Each row of the table is one of 9 films with (100) faces. The mean nearest-neighbour distance and surface energy are given for each. The calculations used PBE and were run in Quantum ESPRESSO 7.5.

```
crystal       crystal structure    film  mean nearest-neighbour distance (Å)  surface energy (J/m²)
CsPbBr3(100)             I4/mcm   4.2 Å                                 3.08                  0.171
Sn(100)                I4_1/amd  11.9 Å                                 3.01                  0.382
Sr4Sb2O(100)             I4/mmm   5.0 Å                                 2.82                  0.565
Al2CuAg(100)               Imm2   7.3 Å                                 2.59                  0.905
HfO2(100)              P4_2/nmc   7.2 Å                                 2.02                  0.969
TiCu2Mo(100)             Pmn2_1   4.4 Å                                 2.44                  1.578
Al4CuRu(100)               I422  12.0 Å                                 2.51                  1.598
TiMoSi2(100)             Pmn2_1   4.0 Å                                 2.51                  1.924
Ta4WC5(100)                I4/m   3.5 Å                                 2.08                  2.223
```

A rough rule holds in this set. A larger mean nearest-neighbour distance tends to come with a lower surface energy. Treat it as a tendency only. Here is a case that breaks the rule. TiMoSi2(100) has a mean nearest-neighbour distance of 2.51 Å, HfO2(100) one of 2.02 Å. So the mean nearest-neighbour distance is larger for TiMoSi2(100). Its surface energy is 1.924 J/m², though, and that is higher than 0.969 J/m² for HfO2(100). Which crystal has the highest surface energy? It is Ta4WC5(100), at 2.223 J/m². The lowest belongs to CsPbBr3(100), at 0.171 J/m².